This table shows the work function and surface energy of 9 films that contain nickel. None of the values is measured: all were calculated in SIESTA 5.4.2 with vdW-DF-C09.

```
crystal         crystal structure    film  work function (eV)  surface energy (J/m²)
Ni2Cu5(100)                  C2/m   8.2 Å                4.57                   2.64
NiS(10-10)              NiAs type  11.8 Å                5.29                   1.02
In2Ni3Bi2(001)               C2/m  10.2 Å                4.13                   1.14
BaNi2P2(100)               I4/mmm   7.9 Å                3.49                   1.27
NiAs(11-20)             NiAs type   7.2 Å                4.85                   1.43
Ni2Cu3(001)                  Immm  18.6 Å                4.77                   2.53
Ni2Pt(100)                   Immm   6.7 Å                4.46                   2.99
Ga4Ni3(110)                  C2/m  10.9 Å                4.22                   1.62
InNi2Sn(110)              Heusler   4.5 Å                4.44                   1.17
```

Among the crystals in the table, Ni2Pt(100) has the highest surface energy (2.99 J/m²), and NiS(10-10) has the lowest surface energy (1.02 J/m²). The work function and the surface energy seem to vary independently of each other in this table. A similar work function does not mean a similar surface energy. Ni2Pt(100) (4.46 eV) and InNi2Sn(110) (4.44 eV) show this, with surface energies of 2.99 J/m² and 1.17 J/m².